Calculated maximum atomic spin moment and density of states near the Fermi level for films that contain nickel

Listed below are the maximum atomic spin moment and density of states near the Fermi level of 10 films that contain nickel, as calculated with BLYP in SIESTA 5.4.2. The atomic positions and cell shapes were relaxed with PBE first.

| crystal | crystal structure | film | max. spin moment of an atom (μB) | DOS within 0.2 eV of the Fermi level (states/eV per atom) |
|---|---|---|---|---|
| FeNi3(111) | Cu3Au type | 8.2 Å | 2.908 | 0.83 |
| FeCoNi(001) | – | 12 Å, Fe at the surface | 2.887 | 0.91 |
| FeCo2Ni2Mo(001) | – | 12 Å, Mo at the surface | 2.771 | 1.19 |
| FeCo2Ni2Pd(001) | – | 12 Å, Pd at the surface | 2.756 | 1.05 |
| FeCo2Ni2Ru(001) | – | 12 Å, Ru at the surface | 2.754 | 1.28 |
| Ni2PtRu(100) | – | 9 Å, Ru at the surface | 0.914 | 1.70 |
| Ni2PdPt(100) | – | 9 Å, Pd at the surface | 0.862 | 1.53 |
| Ni2Pd(100) | Immm | 6.6 Å | 0.854 | 1.87 |
| NiPt(100) | – | 9 Å, Pt at the surface | 0.822 | 1.63 |
| Ni2CuPt(100) | – | 9 Å, Cu at the surface | 0.699 | 1.31 |

Looking at the maximum atomic spin moment column, the values range from 0.699 μB for Ni2CuPt(100) up to 2.908 μB for FeNi3(111). The density of states near the Fermi level and the maximum atomic spin moment tend to move in opposite directions: where the density of states near the Fermi level is higher, the maximum atomic spin moment is usually smaller. An exception: Ni2PtRu(100) has a density of states near the Fermi level of 1.70 states/eV per atom and Ni2CuPt(100) one of 1.31 states/eV per atom, so the density of states near the Fermi level of Ni2PtRu(100) is higher. Even so, the maximum atomic spin moment of Ni2PtRu(100) (0.914 μB) is larger than that of Ni2CuPt(100) (0.699 μB). Splitting the table helps here: the 5 crystals that contain iron have an average maximum atomic spin moment of 2.815 μB, the other crystals one of 0.830 μB.